The table below lists the lattice parameter b and volume per atom of 11 crystals of space group Pm that contain silicon, all calculated with rev-vdW-DF2 in CP2K 2026.2.

| crystal | b (Å) | volume per atom (Å³) |
|---|---|---|
| Mo4SiGe7 | 3.485 | 16.049 |
| SiGe3Sn2N8 | 3.199 | 13.587 |
| Pt3IrSi2Ge2 | 3.690 | 15.910 |
| VPtSiGe | 3.343 | 15.434 |
| Si5C3 | 3.196 | 12.840 |
| Si3Ge4C | 3.769 | 19.285 |
| Co3PtSi2Ge2 | 3.334 | 13.420 |
| WSiO5 | 3.227 | 13.075 |
| CoNiPt2Si4 | 3.476 | 13.597 |
| Si2Ge3SnN8 | 3.108 | 12.681 |
| PtIrSiGe | 3.648 | 15.646 |

The lattice parameter b runs from 3.108 Å for Si2Ge3SnN8 up to 3.769 Å for Si3Ge4C. On the whole, lattice parameter b goes up with volume per atom: where the volume per atom is larger, the lattice parameter b tends to be larger too. This does not hold for Mo4SiGe7 and Pt3IrSi2Ge2, though: the volume per atom of Mo4SiGe7 is larger (16.049 Å³ compared with 15.910 Å³), yet its lattice parameter b is smaller than that of Pt3IrSi2Ge2 (3.485 Å compared with 3.690 Å).